## Mean nearest-neighbour distance, formation energy and density across crystals of three elements

Calculated mean nearest-neighbour distance, formation energy and density for 11 crystals of three elements. Method: PBEsol. Code: VASP 6.6.1.

| crystal | mean nearest-neighbour distance (Å) | formation energy (eV/atom) | density (g/cm³) |
|---|---|---|---|
| ZrGaH3 (Cmcm) | 1.88 | -0.316 | 5.37 |
| Hf2SnO6 (Immm) | 2.17 | -2.908 | 9.85 |
| FeSeS (P2_12_12) | 2.24 | -0.549 | 6.37 |
| Ba3PtO4 (I4/mmm) | 2.29 | -2.187 | 7.90 |
| Pt8Si3Ge (I4/mmm) | 2.47 | -0.663 | 15.26 |
| AlIn3As4 (P-43m) | 2.54 | -0.246 | 5.21 |
| W2MoSi6 (C222) | 2.56 | -0.448 | 8.77 |
| AlSb2As3 (I-4m2) | 2.60 | 0.131 | 4.90 |
| TiNbAl10 (R-3) | 2.74 | -0.225 | 3.55 |
| KZnSb (P6_3mc) | 2.89 | -0.268 | 3.64 |
| LuCdSn (half-Heusler) | 2.92 | -0.173 | 8.76 |

Where the mean nearest-neighbour distance is larger, the formation energy is mostly higher as well. Not all pairs follow. For Ba3PtO4, mean nearest-neighbour distance is 2.29 Å and formation energy is -2.187 eV/atom. For ZrGaH3, mean nearest-neighbour distance is 1.88 Å and formation energy is -0.316 eV/atom. So the larger mean nearest-neighbour distance comes with the lower formation energy here.

A further exception is KZnSb versus AlSb2As3. KZnSb has mean nearest-neighbour distance 2.89 Å and formation energy -0.268 eV/atom. AlSb2As3 has mean nearest-neighbour distance 2.60 Å and formation energy 0.131 eV/atom. The larger mean nearest-neighbour distance goes with the lower formation energy here too. Largest value of formation energy is for AlSb2As3 (0.131 eV/atom). Smallest is for Hf2SnO6 (-2.908 eV/atom). Mean formation energy for the 3 crystals that contain aluminium: -0.113 eV/atom. For the rest: -0.939 eV/atom.